**Point defects in crystals that contain indium: outward shift of the neighbours, maximum gap near the Fermi level and maximum shift of a host atom**

All values in the table below are results of calculations with r2SCAN+D3(BJ) in the unnamed code. They give the outward shift of the neighbours, maximum gap near the Fermi level and maximum shift of a host atom of 8 point defects in crystals that contain indium.

| crystal | crystal structure | defect | mean outward shift of neighbours (Å) | max. gap near the Fermi level (eV) | max. shift of a host atom (Å) |
|---|---|---|---|---|---|
| Ga3InSe2S2 | P3m1 | S-on-Se antisite (site 1 of 2), cell of 32 atoms | −0.035 | 1.478 | 0.0 |
| Li2In2SeS3 | C2 | Se-on-S antisite (site 2 of 2), cell of 48 atoms | 0.091 | 2.535 | 0.1 |
| YAl6GaIn4N12 | P1 | N vacancy (site 8 of 12), cell of 23 atoms | 0.048 | 1.828 | 0.2 |
| GaInSeS | P-6m2 | In-on-Ga antisite, cell of 32 atoms | 0.133 | 1.229 | 0.2 |
| Ga3InTe2Se2 | P3m1 | In-on-Ga antisite (next to 1 Ga and 3 Te), cell of 32 atoms | 0.126 | 0.542 | 0.2 |
| In8TeSe6S | P3m1 | Te-on-In antisite (site 2 of 8), cell of 48 atoms | 0.209 | 0.810 | 0.4 |
| AlIn2Cu3O6 | C2/m | Al-on-Cu antisite (4-fold site), cell of 36 atoms | −0.092 | 0.534 | 0.4 |
| GaIn3Se3S | P3m1 | Ga vacancy, cell of 31 atoms | −0.525 | 0.536 | 1.1 |

With respect to the maximum gap near the Fermi level, the extremes are the Se-on-S antisite in Li2In2SeS3 at 2.535 eV and the Al-on-Cu antisite in AlIn2Cu3O6 at 0.534 eV. The maximum gap near the Fermi level and the maximum shift of a host atom tend to move in opposite directions across the table. An exception is the Se-on-S antisite in Li2In2SeS3 compared with the S-on-Se antisite in Ga3InSe2S2. Although the Se-on-S antisite in Li2In2SeS3 has the larger maximum gap near the Fermi level, 2.535 eV against 1.478 eV, its maximum shift of a host atom of 0.1 Å is larger than the 0.0 Å of the S-on-Se antisite in Ga3InSe2S2. A similar maximum gap near the Fermi level does not imply a similar maximum shift of a host atom. For the Al-on-Cu antisite in AlIn2Cu3O6 and the Ga vacancy in GaIn3Se3S the maximum gap near the Fermi level is 0.534 eV and 0.536 eV, while the maximum shift of a host atom is 0.4 Å and 1.1 Å.